In the following table, 10 crystals that contain magnesium are compared by their elastic constant C13 and Debye temperature, as calculated with SevenNet-l3i5 in SevenNet.

| crystal | C13 (GPa) | elastic Debye temperature (K) |
|---|---|---|
| MgScGaO4 (R3m) | 106.9 | 573.0 |
| MgGa3InCdO8 (R3m) | 99.4 | 451.2 |
| Mg4Zn3O7 (R-3m) | 90.9 | 620.8 |
| MgSnO3 (R32) | 84.7 | 530.9 |
| MgZnSn2O6 (R3) | 79.1 | 451.3 |
| MgSnN2 (P3m1) | 57.8 | 443.0 |
| MgZn2Se3 (I-4m2) | 44.0 | 230.3 |
| Mg2Zn2SeS3 (P3m1) | 39.4 | 296.3 |
| Mg2Hg2SeS3 (P3m1) | 32.9 | 200.9 |
| MgZrInC (P-6m2) | 28.7 | 285.0 |

In most cases, a crystal with a higher Debye temperature than another also has the higher elastic constant C13 of the two. Against this tendency, the elastic constant C13 of MgSnO3 is lower than that of MgGa3InCdO8, 84.7 GPa as opposed to 99.4 GPa, even though MgSnO3 has the higher Debye temperature of the two (530.9 K as opposed to 451.2 K). The highest Debye temperature belongs to Mg4Zn3O7 (620.8 K), the lowest to Mg2Hg2SeS3 (200.9 K). For the 3 crystals that contain selenium, the mean Debye temperature comes to 242.5 K, whereas the other crystals average 479.3 K. In terms of Debye temperature, MgGa3InCdO8 (451.2 K) and MgSnN2 (443.0 K) are almost indistinguishable. Their elastic constant C13, however, is 99.4 GPa and 57.8 GPa respectively.